## Maximum gap near the Fermi level and change in volume per atom computed for point defects in crystals that contain phosphorus

For 7 point defects in crystals that contain phosphorus, the table gives the maximum gap near the Fermi level and change in volume per atom as calculated in SIESTA 5.4.2 at the PBEsol level.

```
crystal,crystal structure,defect,max. gap near the Fermi level (eV),change in volume (%)
CdP2,Pna2_1,25% Au,1.088,-3.542
Cs2P3,Fmmm,"K-doped, cell of 30 atoms",0.647,-1.100
GaInP2,P3m1,"Hg-doped, cell of 36 atoms",0.637,0.672
Ga3InP4,P-43m,12.5% Si,0.534,0.962
Cu3PSe4,Pmn2_1,"Si-doped, cell of 32 atoms",0.525,0.033
SrLiIn3P4,P-43m,8.33% Cd,0.456,-0.142
LiMgP,P-62m,16.7% Te,0.281,6.610
```

Compared pair by pair, the crystal whose maximum gap near the Fermi level is larger usually has the smaller change in volume per atom. Hg-doped GaInP2 and SrLiIn3P4 with 8.33% Cd run counter to this tendency. The maximum gap near the Fermi level of Hg-doped GaInP2 (0.637 eV) exceeds that of SrLiIn3P4 with 8.33% Cd (0.456 eV), whereas the change in volume per atom of Hg-doped GaInP2 (0.672 %) is larger than that of SrLiIn3P4 with 8.33% Cd (-0.142 %). LiMgP with 16.7% Te has the largest change in volume per atom in the table, 6.610 %, and CdP2 with 25% Au has the smallest change in volume per atom, -3.542 %.